This table gives calculated values of the band gaps for 10 crystals that contain oxygen. The calculations were carried out with WC in FLEUR. Structural relaxation was done separately, with LDA, before the properties were calculated. The mean atomic mass needs no calculation, since it is determined by the formula of each crystal.

| crystal | structure | mean atomic mass (u) | band gap (eV) |
|---|---|---|---|
| Ba2IrO4 | I4/mmm | 75.84 | 0.00 |
| LaGdO3 | P3m1 | 68.83 | 3.33 |
| YTaO4 | P-4m2 | 55.64 | 2.36 |
| NaTaO3 | cubic perovskite | 50.39 | 2.34 |
| GdScO3 | P3m1 | 50.04 | 3.21 |
| BaFeO3 | cubic perovskite | 48.23 | 0.00 |
| MoGeO4 | I-4m2 | 38.76 | 0.00 |
| MnZn6O8 | Fm-3m | 38.35 | 1.29 |
| TiO2 | I4_1/amd | 26.62 | 2.12 |
| MgO | rock salt | 20.15 | 5.01 |

No clear connection between the band gap and the mean atomic mass can be seen among these crystals.